The lattice parameter c, formation energy and density were calculated for 6 crystals of space group P-42m. The method is PBE+D3. The program is CP2K 2026.2.

```
crystal,c (Å),formation energy (eV/atom),density (g/cm³)
Al4SbAs2P,5.772,-0.42,3.54
Ga4SbAs2P,5.778,-0.31,4.99
SrLiAlIn2P4,5.827,-0.56,3.51
In4SbAs2P,6.209,-0.20,5.27
SrLiAl2InP4,6.218,-0.61,3.03
Na2CuAgI4,6.824,-0.86,4.11
```

Crystals with a higher formation energy mostly have a higher density. One exception is SrLiAlIn2P4. It has a higher formation energy than Na2CuAgI4 (-0.56 eV/atom against -0.86 eV/atom), but a lower density (3.51 g/cm³ against 4.11 g/cm³). Consider Al4SbAs2P 3.54 g/cm³, Ga4SbAs2P 4.99 g/cm³, In4SbAs2P 5.27 g/cm³. One element goes down a group from each crystal to the next. The density rises every time.

Whether all of these crystals can be made is not settled by these calculations. Some are only on paper.